# Crystals of space group Amm2 that contain ruthenium: minimum optical phonon frequency, maximum zone-centre phonon frequency without LO shift and bulk modulus

So what we're looking at is minimum optical phonon frequency, maximum zone-centre phonon frequency without LO shift and bulk modulus for 8 crystals of space group Amm2 that contain ruthenium, all calculated with SevenNet-l3i5 in SevenNet.

| crystal | min. optical phonon at Γ (cm⁻¹) | max. phonon at Γ, no LO shift (cm⁻¹) | bulk modulus (GPa) |
|---|---|---|---|
| RuWO5 | 81.62 | 838.50 | 177.0 |
| Ru3OsB8 | 113.66 | 780.94 | 257.6 |
| BaSrRu2O6 | 87.60 | 548.84 | 137.9 |
| Ni3Ir2RuSi3 | 85.57 | 416.28 | 248.1 |
| Ni3Pt2RuSi3 | 78.32 | 390.15 | 229.8 |
| Ni3Pd2RuSi3 | 94.18 | 386.23 | 199.8 |
| Co4NiRu3 | 33.76 | 304.02 | 224.3 |
| Co7Ru | 89.96 | 282.27 | 136.6 |

- Maximum zone-centre phonon frequency without LO shift and minimum optical phonon frequency don't seem to be connected in any clear way for these crystals.
- Among these crystals, Ru3OsB8 has the highest minimum optical phonon frequency, 113.66 cm⁻¹, while Co4NiRu3 has the lowest, 33.76 cm⁻¹.
- The 4 crystals that contain nickel have a mean minimum optical phonon frequency of 72.96 cm⁻¹, and the rest have one of 93.21 cm⁻¹.